## Crystals of two elements and their longitudinal speed of sound and maximum zone-centre phonon frequency without LO shift

The table that follows gathers 8 crystals of two elements together with their longitudinal speed of sound and maximum zone-centre phonon frequency without LO shift. The values are not measured but calculated, with PET-MAD-S 1.6 as implemented in UPET.

```
crystal     structure  longitudinal speed of sound (km/s)  max. phonon at Γ, no LO shift (cm⁻¹)
Ga2Au    antifluorite                               3.382                                 141.4
Ta5W3            P2/m                               3.722                                 157.4
TaRu3      Cu3Au type                               5.000                                 214.8
CdO       zinc blende                               4.381                                 343.2
Li2S3          Cmc2_1                               4.923                                 480.9
Si3Ge           P-4m2                               6.976                                 489.6
TiN         rock salt                               9.208                                 535.4
HfO2         fluorite                               6.262                                 598.8
```

Of the crystals in the table, TiN has the highest longitudinal speed of sound, 9.208 km/s, and Ga2Au the lowest, 3.382 km/s. There is a tendency, though not a strict one, for the longitudinal speed of sound to increase with the maximum zone-centre phonon frequency without LO shift. A counterexample: CdO (maximum zone-centre phonon frequency without LO shift 343.2 cm⁻¹, longitudinal speed of sound 4.381 km/s) and TaRu3 (maximum zone-centre phonon frequency without LO shift 214.8 cm⁻¹, longitudinal speed of sound 5.000 km/s). The maximum zone-centre phonon frequency without LO shift of CdO is higher, yet its longitudinal speed of sound is lower.